The maximum zone-centre phonon frequency without LO shift, formation energy, minimum optical phonon frequency and mean nearest-neighbour distance of crystals that contain tellurium

The table covers 9 crystals that contain tellurium. For each one it lists the maximum zone-centre phonon frequency without LO shift, formation energy, minimum optical phonon frequency and mean nearest-neighbour distance, as calculated in UPET with PET-OMat-S.

\begin{tabular}{lrrrr}
\hline
crystal & max. phonon at Γ, no LO shift (cm⁻¹) & formation energy (eV/atom) & min. optical phonon at Γ (cm⁻¹) & mean nearest-neighbour distance (Å) \\
\hline
Ga3SbTe5Se (Cm) & 206.88 & -0.200 & -32.8 & 2.6936 \\
Ge2Sn2TeS3 (Pmmm) & 216.89 & -0.222 & -162.6 & 2.8455 \\
Zn2Be2Te2SeS (P3m1) & 489.20 & -0.471 & 37.4 & 2.3950 \\
CuGeTeSe (P4/mmm) & 129.35 & -0.046 & -73.5 & 2.7490 \\
SbAs3Te5Se (Cm) & 208.46 & -0.049 & -35.2 & 2.8409 \\
Hf6FeTeS (P-6) & 237.48 & -0.497 & 67.9 & 2.6638 \\
Cd6TeSe3S2 (P2) & 251.52 & -0.486 & 14.7 & 2.6655 \\
Ti6FeTeS (P-6) & 300.16 & -0.582 & 107.1 & 2.5079 \\
KFeTe2 (C2/c) & 247.41 & -0.408 & 34.0 & 2.8028 \\
\hline
\end{tabular}

The formation energy runs from -0.582 eV/atom for Ti6FeTeS up to -0.046 eV/atom for CuGeTeSe. Here formation energy and minimum optical phonon frequency tend to go in opposite directions: where the formation energy is higher, the minimum optical phonon frequency is mostly lower. SbAs3Te5Se and Ge2Sn2TeS3 run against this: SbAs3Te5Se has the higher formation energy (-0.049 eV/atom against -0.222 eV/atom), yet its minimum optical phonon frequency is higher (-35.2 cm⁻¹ against -162.6 cm⁻¹). If we split the table, the 5 crystals that contain sulfur average -0.452 eV/atom in formation energy, and the rest average -0.176 eV/atom.

Read the negative entries in this phonon table as imaginary frequencies. Where one appears, the structure as given is not stable. It is worth remembering that these calculations do not settle whether the crystals can be made. Several of them may exist only on paper.